## Computed Poisson's ratio, longitudinal speed of sound, bulk modulus and transverse speed of sound for crystals that contain phosphorus

The following table holds calculated Poisson's ratio, longitudinal speed of sound, bulk modulus and transverse speed of sound for 15 crystals that contain phosphorus. The unnamed code was used with r2SCAN+D3(BJ)-ATM for all of them.

<table>
<tr><th>crystal</th><th>Poisson's ratio</th><th>longitudinal speed of sound (km/s)</th><th>bulk modulus (GPa)</th><th>transverse speed of sound (km/s)</th></tr>
<tr><td>SrHgPI (Pmm2)</td><td>0.25</td><td>2.932</td><td>26.0</td><td>1.70</td></tr>
<tr><td>KBa4P3O (I4/mcm)</td><td>0.25</td><td>3.785</td><td>35.3</td><td>2.18</td></tr>
<tr><td>In2SbP (P-4m2)</td><td>0.29</td><td>4.155</td><td>55.9</td><td>2.25</td></tr>
<tr><td>In4SbAsP2 (Pmm2)</td><td>0.29</td><td>4.339</td><td>60.2</td><td>2.36</td></tr>
<tr><td>In4SbP3 (P-43m)</td><td>0.29</td><td>4.504</td><td>62.4</td><td>2.45</td></tr>
<tr><td>GaIn3As3P (Amm2)</td><td>0.28</td><td>4.546</td><td>65.4</td><td>2.51</td></tr>
<tr><td>In3AsP2 (Imm2)</td><td>0.29</td><td>4.667</td><td>66.7</td><td>2.54</td></tr>
<tr><td>Al2In2SbAsP2 (Pmm2)</td><td>0.28</td><td>5.124</td><td>68.7</td><td>2.84</td></tr>
<tr><td>InP (zinc blende)</td><td>0.29</td><td>4.950</td><td>70.5</td><td>2.69</td></tr>
<tr><td>Al2InSbP2 (P3m1)</td><td>0.27</td><td>5.526</td><td>70.5</td><td>3.08</td></tr>
<tr><td>AlGaAsP (I2_12_12_1)</td><td>0.25</td><td>6.193</td><td>83.7</td><td>3.58</td></tr>
<tr><td>Al3AsP2 (Imm2)</td><td>0.26</td><td>7.329</td><td>87.6</td><td>4.16</td></tr>
<tr><td>InBPN (P3m1)</td><td>0.26</td><td>6.931</td><td>140.3</td><td>3.95</td></tr>
<tr><td>GaBPN (P3m1)</td><td>0.20</td><td>8.819</td><td>174.2</td><td>5.39</td></tr>
<tr><td>AlBPN (P3m1)</td><td>0.21</td><td>10.744</td><td>179.0</td><td>6.49</td></tr>
</table>

The highest bulk modulus in the table belongs to AlBPN, at 179.0 GPa. The lowest belongs to SrHgPI, at 26.0 GPa. Crystals with a higher longitudinal speed of sound mostly have a higher bulk modulus as well. Not every pair follows the trend. For Al2In2SbAsP2, the longitudinal speed of sound is 5.124 km/s and the bulk modulus is 68.7 GPa. For InP, they are 4.950 km/s and 70.5 GPa. So Al2In2SbAsP2 has the higher longitudinal speed of sound but the lower bulk modulus. 3 crystals in the table contain boron. Their mean bulk modulus is 164.5 GPa. The mean for the others is 62.7 GPa. The bulk modulus falls steadily in the series AlBPN 179.0 GPa, GaBPN 174.2 GPa, InBPN 140.3 GPa. Here one element is replaced by heavier members of its group.